Calculated formation energy and lattice parameter a for crystals of space group P4/mmm that contain oxygen

This table reports the formation energy and lattice parameter a of 9 crystals of space group P4/mmm that contain oxygen, calculated with BEEF-vdW using VASP. Unlike the other columns, the mean atomic mass comes from the formula alone, not from the calculations.

| crystal | formation energy (eV/atom) | a (Å) | mean atomic mass (u) |
|---|---|---|---|
| BaNaNb2O6 | -2.75 | 5.737 | 44.21 |
| Lu2Y2O | -1.10 | 5.061 | 108.75 |
| BaNaZr2O6 | -2.91 | 5.952 | 43.88 |
| Y2Sc2O | -1.16 | 5.058 | 56.74 |
| Sr2SiGeO6 | -2.49 | 5.339 | 37.19 |
| BaNaTa2O6 | -2.82 | 5.739 | 61.82 |
| Zr2Hf2O | -1.07 | 4.502 | 111.09 |
| BaNaTi2O6 | -2.73 | 5.615 | 35.20 |
| Ca6SiGeO2 | -1.55 | 4.748 | 37.32 |

At the upper end of the range of lattice parameter a lies BaNaZr2O6 with 5.952 Å, and at the lower end Zr2Hf2O with 4.502 Å. There is a general tendency for the lattice parameter a to be smaller where the formation energy is higher. An exception is Lu2Y2O: its formation energy (-1.10 eV/atom) is higher than that of Ca6SiGeO2 (-1.55 eV/atom), yet its lattice parameter a, 5.061 Å, is larger than that of Ca6SiGeO2 (4.748 Å). On average, crystals that contain sodium (4 of them) show a lattice parameter a of 5.761 Å, and the others one of 4.942 Å.

Calculations of this kind do not show whether all of these crystals can be made, and some of them exist only on paper.